## The work function and density of states near the Fermi level of films that contain copper

The table summarizes LDA results from CP2K 2026.2 for the work function and density of states near the Fermi level of 12 films that contain copper. The crystal structures had been relaxed beforehand with PBEsol.

| crystal | crystal structure | film | work function (eV) | DOS within 0.2 eV of the Fermi level (states/eV per atom) |
|---|---|---|---|---|
| LaCuO3(11-20) | R-3c | 8.2 Å | 6.435 | 0.44 |
| Cu3SeO2(101) | – | 8 Å, Se at the surface | 5.050 | 0.55 |
| CoCu2Ag(11-20) | P3m1 | 3.9 Å | 4.780 | 0.67 |
| MnAl2Cu(110) | P4/mmm | 7.9 Å | 4.754 | 0.58 |
| CoCuSn2(11-20) | P-3m1 | 7.9 Å | 4.709 | 0.76 |
| Al2Cu(110) | antifluorite | 8.1 Å | 4.687 | 0.47 |
| CuAg(11-20) | P3m1 | 8.2 Å | 4.667 | 0.28 |
| Al6CoNiCu2(11-20) | P3m1 | 4.0 Å | 4.628 | 0.70 |
| Ti2CuAg(110) | P4mm | 8.9 Å | 4.557 | 0.88 |
| Mn2CuSn(100) | Ama2 | 8.6 Å | 4.545 | 0.81 |
| Zr4CuAg(100) | C2/m | 11.4 Å | 4.199 | 1.43 |
| Zr2Cu(110) | I4/mmm | 9.0 Å | 4.172 | 1.29 |

Broadly, crystals with a larger work function tend to have a lower density of states near the Fermi level. CoCu2Ag(11-20) does not fit this tendency: its work function is larger than that of CuAg(11-20) (4.780 eV against 4.667 eV), yet its density of states near the Fermi level is higher (0.67 states/eV per atom against 0.28 states/eV per atom). We see a further exception when comparing MnAl2Cu(110) with Al2Cu(110). The work function is larger for MnAl2Cu(110) than for Al2Cu(110) (4.754 eV and 4.687 eV), whereas the density of states near the Fermi level of MnAl2Cu(110), 0.58 states/eV per atom, is higher than the 0.47 states/eV per atom of Al2Cu(110).